**Formation energy, bulk modulus, density of states near the Fermi level and electron mean free path at 300 K of crystals of two elements**

The table below holds calculated values of formation energy, bulk modulus, density of states near the Fermi level and electron mean free path at 300 K for 8 crystals of two elements. All of them come from PBEsol runs in the unnamed code.

| crystal | formation energy (eV/atom) | bulk modulus (GPa) | DOS within 0.2 eV of the Fermi level (states/eV per atom) | electron mean free path at 300 K (nm) |
|---|---|---|---|---|
| TaW3 (Cmmm) | -0.06 | 292 | 0.4 | 23.70 |
| In2Ni (I4/mcm) | -0.15 | 91 | 0.4 | 11.45 |
| Cu2Si (P-62m) | -0.05 | 155 | 0.2 | 11.23 |
| Au7Sn (Fm-3m) | -0.02 | 152 | 0.3 | 9.40 |
| Ti5Ru3 (P4/mmm) | -0.59 | 192 | 0.7 | 8.51 |
| TiMo2 (CdI2 type) | -0.13 | 216 | 1.0 | 5.20 |
| Ti3Ru (Cmcm) | -0.37 | 161 | 1.0 | 3.46 |
| Zr3Hf (Cu3Au type) | 0.04 | 100 | 1.4 | 2.02 |

The density of states near the Fermi level peaks at 1.4 states/eV per atom for Zr3Hf and bottoms out at 0.2 states/eV per atom for Cu2Si. The electron mean free path at 300 K and the density of states near the Fermi level largely move in opposite directions.

TaW3 breaks the pattern relative to Cu2Si. Its electron mean free path at 300 K is longer (23.70 nm against 11.23 nm), and still its density of states near the Fermi level is higher (0.4 states/eV per atom against 0.2 states/eV per atom). We split the table: the 3 crystals that contain titanium average 0.9 states/eV per atom in density of states near the Fermi level, the others 0.5 states/eV per atom.